## A survey of minimum optical phonon frequency, volume per atom and longitudinal speed of sound in crystals that contain aluminium

The table summarizes SevenNet-l3i5+D3(BJ) results from SevenNet 0.13.0 for the minimum optical phonon frequency, volume per atom and longitudinal speed of sound of 18 crystals that contain aluminium.

| crystal | min. optical phonon at Γ (cm⁻¹) | volume per atom (Å³) | longitudinal speed of sound (km/s) |
|---|---|---|---|
| AlGaB2N4 (Amm2) | 184.4 | 8.2 | 10.333 |
| ScAl3O6 (R3) | 246.1 | 9.3 | 9.712 |
| YAl3O6 (R3) | 171.6 | 9.7 | 8.412 |
| ScAlO3 (R3c) | 235.2 | 9.8 | 8.965 |
| Al4GeO8 (C2/m) | 162.3 | 10.0 | 8.732 |
| AlGaCu2O4 (P-3m1) | 58.0 | 10.5 | 6.718 |
| Al3InO6 (Cm) | 119.2 | 10.7 | 7.611 |
| AlInO3 (R3m) | 175.0 | 11.1 | 7.194 |
| YScAl2O6 (P-3m1) | 120.3 | 11.1 | 8.417 |
| Sc3Zn2AlO8 (R-3m) | 114.5 | 11.3 | 7.610 |
| Ca2TaAlO6 (P4/mmm) | -64.9 | 11.7 | 7.615 |
| LaScAl2O6 (P-3m1) | 106.2 | 11.8 | 7.266 |
| AlInCu2O4 (C2/m) | 103.5 | 11.9 | 6.244 |
| ZnAlTlO4 (R3m) | 75.9 | 12.0 | 5.426 |
| AlCuNCl (P3m1) | 77.7 | 13.7 | 6.697 |
| Li2AlGaGe2 (R3m) | 74.9 | 17.5 | 5.247 |
| Sc2AlGaSe6 (Cm) | 43.1 | 22.7 | 4.018 |
| Al2GaIn3Sb6 (Cm) | 28.8 | 31.8 | 3.478 |

There is a general trend for the volume per atom to be smaller where the longitudinal speed of sound is higher. Ca2TaAlO6 does not fit this tendency: its longitudinal speed of sound is higher than that of AlGaCu2O4 (7.615 km/s against 6.718 km/s), yet its volume per atom is larger (11.7 Å³ against 10.5 Å³). Of all entries, AlGaB2N4 shows the highest longitudinal speed of sound, 10.333 km/s, and Al2GaIn3Sb6 the lowest, 3.478 km/s. In the phonon table, negative frequencies stand for imaginary ones, so any structure that shows them is not stable in the form listed.